**Results for crystals that contain zinc: density, density of states near the Fermi level and band gap**

The table below lists density, density of states near the Fermi level and band gap for 8 crystals that contain zinc, all calculated with PBEsol in Quantum ESPRESSO 7.5.

| crystal | structure | density (g/cm³) | DOS within 0.2 eV of the Fermi level (states/eV per atom) | band gap (eV) |
|---|---|---|---|---|
| Zn2CdO3 | I4/mmm | 7.35 | 0.036 | 0.00 |
| ZnRu2Ge | P4/mmm | 10.62 | 1.018 | 0.00 |
| ZnOsAs2 | R3m | 7.92 | 0.782 | 0.00 |
| Zn2TeS | P4/mmm | 6.17 | 0.315 | 0.00 |
| ZnPbSeS | P4/mmm | 7.14 | 0.215 | 0.00 |
| Zn2SbBr | P3m1 | 4.93 | 0.163 | 0.00 |
| ZrZnNi4 | F-43m | 8.72 | 0.616 | 0.00 |
| ZrZnCu2 | Heusler | 8.26 | 0.334 | 0.00 |

The density and the density of states near the Fermi level tend to go up together: where the density is higher, the density of states near the Fermi level is mostly higher as well. The tendency does not hold for Zn2CdO3 and Zn2TeS. The density is 7.35 g/cm³ for Zn2CdO3 and 6.17 g/cm³ for Zn2TeS, while the density of states near the Fermi level is 0.036 states/eV per atom and 0.315 states/eV per atom respectively, so the density of states near the Fermi level of Zn2CdO3 is lower.